The table reports density and volume per atom for 12 crystals of space group I4/mmm. These values were not measured but calculated, with MACE-MPA-0 in MACE. It should be kept in mind that the mean atomic mass follows from the formula and is not a calculated result.

| crystal | density (g/cm³) | volume per atom (Å³) | mean atomic mass (u) |
|---|---|---|---|
| Cs2PdI6 | 4.6 | 45.00 | 126 |
| YAg2 | 7.7 | 21.80 | 102 |
| CuPd2 | 10.6 | 14.39 | 92 |
| Ni3Ru4 | 10.7 | 12.83 | 83 |
| Al6CuPt2 | 6.7 | 16.97 | 68 |
| GdCo2Si2 | 7.3 | 14.97 | 66 |
| K2HgO2 | 4.5 | 22.74 | 62 |
| BaMn2P2 | 5.5 | 18.55 | 62 |
| Zr4P4C | 3.8 | 24.40 | 56 |
| BaSi4 | 3.8 | 21.55 | 50 |
| Sr3V2O7 | 5.0 | 13.07 | 40 |
| K2Na2Cl2O | 1.9 | 26.94 | 30 |

Across the table, a larger volume per atom mostly coincides with a lower density. An exception to this tendency is provided by YAg2 and Sr3V2O7: YAg2 has the larger volume per atom of the two (21.80 Å³ against 13.07 Å³), yet its density (7.7 g/cm³) is higher than that of Sr3V2O7 (5.0 g/cm³). The greater density of YAg2 cannot be attributed to closer packing, since its volume per atom is larger than that of Sr3V2O7. It arises instead from heavier atoms, with a mean mass of 102 u against 40 u. A further exception is given by Cs2PdI6 and BaSi4: Cs2PdI6 has the larger volume per atom (45.00 Å³ against 21.55 Å³), yet its density of 4.6 g/cm³ is higher than that of BaSi4 (3.8 g/cm³). For Cs2PdI6, a larger volume per atom is found than for BaSi4, yet its density is higher. Its atoms are on average heavier, at 126 u against 50 u, and this accounts for the difference.